### Surface energy, mean nearest-neighbour distance and density of states near the Fermi level of films that contain ruthenium

Here are 14 films that contain ruthenium, and for each one we've got the surface energy, mean nearest-neighbour distance and density of states near the Fermi level, computed with PBEsol using the unnamed plane-wave code.

```
crystal,crystal structure,film,surface energy (J/m²),mean nearest-neighbour distance (Å),DOS within 0.2 eV of the Fermi level (states/eV per atom)
RuO3(11-20),P6_322,9.4 Å,0.8,1.8095,0.497
CoRu(110),P4/mmm,7.2 Å,3.2,2.4397,1.548
TiNbAl2Ru4(11-20),R-3m,4.3 Å,2.7,2.4901,0.898
Sc3AuRu2(101),P4/mmm,12.3 Å,2.2,2.6599,0.535
Al3NiRu(100),I4mm,7.6 Å,2.5,2.4604,0.512
Sr2NbRuO6(100),I4/m,11.1 Å,1.4,2.0488,0.323
Al4CuRu(100),I422,8.9 Å,1.9,2.5011,0.571
TaNbRu2(110),P4/mmm,6.4 Å,2.6,2.6396,0.826
Co3Ru4(11-20),R-3m,3.9 Å,3.0,2.3920,1.710
Nb7Ru(100),I4/mmm,4.6 Å,2.5,2.6282,1.315
Al3CoRu2(100),Cmmm,4.1 Å,2.6,2.4235,1.458
Pt3Ru2(10-11),R-3m,7.0 Å,2.6,2.5785,1.230
Co3IrRu2(10-10),P-3m1,9.1 Å,2.9,2.4582,1.291
CoCu2Ru(11-20),P3m1,3.9 Å,2.5,2.3881,1.090
```

Of all the crystals listed, CoRu(110) comes out with the highest surface energy, 3.2 J/m², while RuO3(11-20) has the lowest, 0.8 J/m². In most cases, a crystal with a higher surface energy also has a higher density of states near the Fermi level.

TiNbAl2Ru4(11-20) and Nb7Ru(100) don't follow the trend. The surface energy of TiNbAl2Ru4(11-20) is 2.7 J/m², that of Nb7Ru(100) 2.5 J/m², yet TiNbAl2Ru4(11-20) has the lower density of states near the Fermi level: 0.898 states/eV per atom against 1.315 states/eV per atom. Al3NiRu(100) and Al4CuRu(100) don't follow it either: Al3NiRu(100) has the higher surface energy, 2.5 J/m² to 1.9 J/m² for Al4CuRu(100), but a density of states near the Fermi level of 0.512 states/eV per atom, which is lower than the 0.571 states/eV per atom of Al4CuRu(100). The 5 crystals that contain cobalt have a mean surface energy of 2.8 J/m², the rest 2.1 J/m².